# Films that contain oxygen compared by electron affinity and surface energy

This entry covers 11 films that contain oxygen. Their electron affinity and surface energy were calculated with PBEsol, using Quantum ESPRESSO.

| crystal | crystal structure | film | electron affinity (eV) | surface energy (J/m²) |
|---|---|---|---|---|
| HfO2(100) | I4_1/amd | 6.0 Å | 2.50 | 1.14 |
| ScAlO3(001) | Pnma | 9.8 Å | 2.79 | 1.86 |
| Mg4CdO5(010) | Immm | 8.7 Å | 2.83 | 0.81 |
| NaScSi2O6(001) | C2/c | 5.1 Å | 3.14 | 1.35 |
| TaNbO5(100) | Pmn2_1 | 3.8 Å | 3.97 | 0.61 |
| MgHgO2(11-20) | P3m1 | 5.1 Å | 4.23 | 0.66 |
| NbAlO4(100) | C2/m | 17.4 Å | 4.48 | 1.48 |
| TaBO4(110) | I4_1/amd | 8.8 Å | 4.63 | 1.72 |
| GaBSO2(010) | Ima2 | 13.5 Å | 5.08 | 0.47 |
| MgZn2CdO4(010) | Amm2 | 7.9 Å | 5.56 | 2.44 |
| NiWO4(001) | P2/c | 9.8 Å | 5.95 | 1.33 |

Knowing the electron affinity of a crystal in this table says little about its surface energy. The electron affinity hardly separates ScAlO3(001) (2.79 eV) from Mg4CdO5(010) (2.83 eV). The surface energy does, with 1.86 J/m² against 0.81 J/m².